Debye temperature, shear modulus and mean nearest-neighbour distance of crystals that contain phosphorus from calculation

For 16 crystals that contain phosphorus, the Debye temperature, shear modulus and mean nearest-neighbour distance given below were calculated with PBEsol using VASP.

```
crystal       structure  elastic Debye temperature (K)  shear modulus (GPa)  mean nearest-neighbour distance (Å)
WPN                P3m1                            547               150.34                                 1.84
AlGaPN           Pmn2_1                            512                56.58                                 2.02
GaAlP2             P3m1                            466                47.81                                 2.36
Al4As3P            P3m1                            402                39.39                                 2.42
W3P2N               R32                            386                98.47                                 2.33
Al5Sb2As2P           Cm                            350                35.48                                 2.47
Al4Sb2AsP            Cm                            340                33.94                                 2.48
Na3P             I4/mmm                            328                14.76                                 2.99
AlIn2AsP2            Cm                            317                34.28                                 2.46
Mg2SiPbP4           I-4                            316                26.64                                 2.37
AlGaIn2As3P          Cm                            303                34.66                                 2.47
ScAlP2             P3m1                            294                14.82                                 2.41
Ga2In2SbAsP2         Pm                            284                32.51                                 2.45
Ca2PI              R-3m                            279                23.14                                 2.95
La2PTe           P4/mmm                            267                38.06                                 3.09
In2CdSnAs3P          Cm                            243                26.41                                 2.57
```

Comparing any two crystals, the one with the higher Debye temperature usually has the higher shear modulus too. The tendency does not hold for Na3P and La2PTe. Although Na3P has the higher Debye temperature, 328 K compared with 267 K, its shear modulus of 14.76 GPa is lower than the 38.06 GPa of La2PTe. The shear modulus ranges from 14.76 GPa for Na3P to 150.34 GPa for WPN. A mean shear modulus of 101.80 GPa holds for the 3 crystals that contain nitrogen, against 30.92 GPa for the rest.